### Point defects in crystals that contain zinc: calculated change in volume per atom and distance to the site's neighbours

Here we compare 11 point defects in crystals that contain zinc in terms of their change in volume per atom and distance to the site's neighbours. The values were computed with MACE-MPA-0, using MACE.

| crystal | crystal structure | defect | change in volume (%) | mean distance to neighbours (Å) |
|---|---|---|---|---|
| Zn3Be2Te3Se2 | R3m | P-doped, cell of 30 atoms | −2.58 | 2.31 |
| TiZn2O4 | P4_122 | Cu-doped, cell of 28 atoms | −0.15 | 2.00 |
| Zn5Hg3Se8 | Pm | 6.25% As | 0.02 | 2.49 |
| Zn4SeS3 | Pmm2 | As-doped, cell of 32 atoms | 0.26 | 2.39 |
| Zn3TeO6 | R3 | 8.33% Fe | 0.51 | 2.06 |
| ZnGa2Se4 | I-4 | In-doped, +3% biaxial strain in the (001) plane, cell of 35 atoms | 0.69 | 2.66 |
| MgZnO2 | I-42d | Mn-doped, +0.75% biaxial strain in the (001) plane, cell of 32 atoms | 0.82 | 2.07 |
| Zn3TeSeS | P3m1 | Sb-doped, cell of 36 atoms | 0.98 | 2.59 |
| ZnNiSn2 | P-3m1 | 25% Ag, −2% biaxial strain in the (0001) plane | 1.49 | 2.81 |
| ZnAg2SiS4 | Pc | In-doped, cell of 32 atoms | 1.52 | 2.55 |
| MgZn3Te4 | Pmm2 | Sb-doped, cell of 32 atoms | 2.39 | 3.03 |

The change in volume per atom spans a range from −2.58 % for P-doped Zn3Be2Te3Se2 to 2.39 % for Sb-doped MgZn3Te4. As a rule, crystals with a larger distance to the site's neighbours also tend to have a larger change in volume per atom, though the tendency is not strict. One exception is Zn5Hg3Se8 with 6.25% As: its distance to the site's neighbours of 2.49 Å is larger than that of Mn-doped MgZnO2 (2.07 Å), but its change in volume per atom, 0.02 %, is smaller than the 0.82 % of Mn-doped MgZnO2. A further exception involves P-doped Zn3Be2Te3Se2 and Zn3TeO6 with 8.33% Fe: P-doped Zn3Be2Te3Se2 has the larger distance to the site's neighbours (2.31 Å against 2.06 Å), yet its change in volume per atom is smaller than that of Zn3TeO6 with 8.33% Fe (−2.58 % against 0.51 %). A useful split is between the 5 crystals that contain selenium and the others. The mean change in volume per atom is −0.13 % for the former and 1.10 % for the latter.